# Computed density and lattice parameter a across crystals of space group P6_3mc that contain sulfur

For this screening we calculated the density and lattice parameter a of 13 crystals of space group P6_3mc that contain sulfur using SevenNet-l3i5+D3(BJ) as implemented in SevenNet, and the results are collected in the table. One column, the mean atomic mass, is simply worked out from the formula rather than calculated.

| crystal | mean atomic mass (u) | density (g/cm³) | a (Å) |
|---|---|---|---|
| MgS | 28.18 | 2.097 | 3.9870 |
| ZnS | 48.72 | 4.147 | 3.8031 |
| GaS | 50.89 | 3.952 | 3.5904 |
| MgIn2S4 | 54.60 | 3.874 | 3.9872 |
| SnS2 | 60.94 | 4.424 | 3.6610 |
| GaInS2 | 62.17 | 4.303 | 3.7524 |
| Ga2SeS | 62.62 | 4.504 | 3.6930 |
| MoSeS | 68.99 | 6.219 | 3.2140 |
| CdS | 72.23 | 4.748 | 4.1479 |
| HfS2 | 80.87 | 6.129 | 3.6044 |
| MoTeS | 85.20 | 6.905 | 3.3192 |
| CdHgS2 | 94.28 | 6.090 | 4.1736 |
| HgS | 116.33 | 7.413 | 4.1902 |

HgS stands out with the largest lattice parameter a in the table (4.1902 Å), and MoSeS has the smallest lattice parameter a (3.2140 Å). The mean atomic mass does not follow the lattice parameter a in any obvious way here. Moving down a group changes the lattice parameter a in a steady upward way here: ZnS 3.8031 Å, CdS 4.1479 Å, HgS 4.1902 Å.